## A look at elastic constant C33, elastic constant C12 and formation energy in crystals of four elements

For 12 crystals of four elements, we calculated the elastic constant C33, elastic constant C12 and formation energy. The calculations used PET-OMat-S and were carried out in UPET. No calculation was needed for the mean atomic mass. The chemical formula fixes it.

```
crystal              C33 (GPa)  C12 (GPa)  mean atomic mass (u)  formation energy (eV/atom)
ZrSi3Ge2N8 (R-3m)          407       97.8                 30.91                     -0.6089
MgAl2GeC (P3m1)            109       88.8                 32.58                      0.1331
Al2GaAsN2 (I-4m2)          179      101.1                 37.77                     -0.5386
Mn6GeSnC2 (P4/mmm)         216       58.9                 54.50                     -0.1064
Ca10As5Br4Cl (R-3m)         47       20.6                 56.52                     -1.6237
Cs2NiBrCl5 (I4mm)           17        6.1                 64.63                     -1.3354
Zr2Hf2NbN5 (I4/mmm)        477      225.6                 70.24                     -1.6470
Al6CoAg4Pt (P4/mmm)        108       98.3                 70.62                     -0.2661
In2FeCu4Mo (R-3m)          209       97.2                 79.45                      0.2726
CrFeRh4Ge2 (R-3m)          255      176.3                 83.09                     -0.2713
Ce2AlCo2As (P4mm)           92       39.8                 83.33                     -0.5617
SiGeSn2Pb2 (P3m1)           69       25.4                125.42                      0.2379
```

Crystals with a higher elastic constant C12 tend to have a higher elastic constant C33 as well. Al6CoAg4Pt and Mn6GeSnC2 break the pattern. The elastic constant C12 of Al6CoAg4Pt, 98.3 GPa, is higher than the 58.9 GPa of Mn6GeSnC2. Even so, its elastic constant C33 is lower: 108 GPa against 216 GPa. Take ZrSi3Ge2N8 and In2FeCu4Mo. Their elastic constant C12 is almost equal, at 97.8 GPa and 97.2 GPa. Yet the elastic constant C33 is 407 GPa for one and 209 GPa for the other.